The band gaps given below for 12 crystals that contain rubidium were obtained from G0W0@PBEsol calculations performed with VASP 6.6.1. The structures employed here were taken from earlier relaxations performed with PBEsol. We note that the mean atomic mass follows from the composition and was not computed.

\begin{tabular}{lrr}
\hline
crystal & mean atomic mass (u) & band gap (eV) \\
\hline
RbMgF3 (cubic perovskite) & 33 & 11.3 \\
RbF (rock salt) & 52 & 9.1 \\
RbCl (CsCl type) & 60 & 7.7 \\
RbLaS2 (R-3m) & 72 & 3.7 \\
RbYS2 (R-3m) & 60 & 3.7 \\
Rb2PdCl6 (Fm-3m) & 54 & 3.3 \\
CsRbSnBr6 (F-43m) & 91 & 3.1 \\
Rb2SnBr6 (Fm-3m) & 85 & 3.0 \\
RbScSe2 (R-3m) & 72 & 2.8 \\
RbBiS2 (R-3m) & 90 & 2.1 \\
CsRbTeSe4 (Cm) & 95 & 1.6 \\
Rb2TeSe4 (C2/m) & 88 & 1.5 \\
\hline
\end{tabular}

As a rule, though not in every case, the mean atomic mass is lower for crystals whose band gap is larger. CsRbSnBr6 and RbScSe2 provide a counterexample. The band gap of CsRbSnBr6 is larger (3.1 eV against 2.8 eV), but the mean atomic mass of CsRbSnBr6 is higher (91 u against 72 u). RbMgF3 shows the largest band gap of all entries, 11.3 eV. At the other end of the range lies Rb2TeSe4, with 1.5 eV.